This table collects calculated minimum direct gaps for 9 crystals that contain oxygen. The method throughout is RPBE, and the program is GPAW. Before these calculations, the structures had been relaxed with another method, PBEsol. The mean atomic mass listed here follows from the formula alone and is not an output of the calculations. Whether all of these crystals can be prepared is not something these calculations can answer. Some are known only from calculations.

| crystal | structure | minimum direct gap (eV) | mean atomic mass (u) |
|---|---|---|---|
| W2MoO9 | Cmmm | 1.0 | 50.64 |
| TiSiO4 | Cmmm | 1.2 | 23.32 |
| SnO2 | Pbcn | 1.4 | 50.24 |
| CdAgPO4 | Cmcm | 1.9 | 45.04 |
| In2GeSnO7 | Cm | 2.0 | 48.45 |
| PbTiO3 | P4mm | 2.4 | 60.61 |
| LuTaO4 | P-4m2 | 2.7 | 69.99 |
| CaAgPO4 | Cmcm | 3.1 | 34.70 |
| Al2O3 | R-3c | 6.2 | 20.39 |

The largest minimum direct gap in the table belongs to Al2O3 (6.2 eV). The smallest minimum direct gap belongs to W2MoO9 (1.0 eV). In this table the mean atomic mass and the minimum direct gap show no clear relation to each other.